We calculated the densities of 14 crystals of space group Cmc2_1 at the SevenNet-l3i5 level with SevenNet. The values are listed in the table below. The mean atomic mass listed in the table is not a calculated quantity but follows directly from the chemical formula.

| crystal | density (g/cm³) | mean atomic mass (u) |
|---|---|---|
| Li2SiO3 | 2.44 | 15 |
| Si2P2O | 2.44 | 27 |
| Si2N2O | 2.73 | 20 |
| Al3As2P | 3.22 | 44 |
| Si2As2O | 3.66 | 44 |
| B3AsP2 | 3.78 | 28 |
| Ca2Nb2O7 | 4.21 | 34 |
| Ga2InP3 | 4.24 | 58 |
| MgTiSnO5 | 4.46 | 34 |
| Zn3Te2Se | 5.33 | 88 |
| La2Zr2O7 | 5.65 | 52 |
| TaGaO4 | 6.75 | 52 |
| TaInO4 | 7.25 | 60 |
| PdBi | 11.90 | 158 |

The mean atomic mass and the density are positively correlated in this set, in that a higher mean atomic mass usually goes together with a higher density. Al3As2P and B3AsP2 depart from this trend: Al3As2P has the higher mean atomic mass (44 u against 28 u), yet its density is lower (3.22 g/cm³ against 3.78 g/cm³). That Al3As2P is less dense than B3AsP2 in spite of its heavier atoms is explained by the room these atoms occupy: the volume per atom of Al3As2P is 22.481 Å³, against 12.405 Å³. With density defined as mean atomic mass over volume per atom, this is sufficient to reverse the order. The values Si2N2O 2.73 g/cm³, Si2P2O 2.44 g/cm³, Si2As2O 3.66 g/cm³ show that the density changes non-monotonically as the varying element descends its group.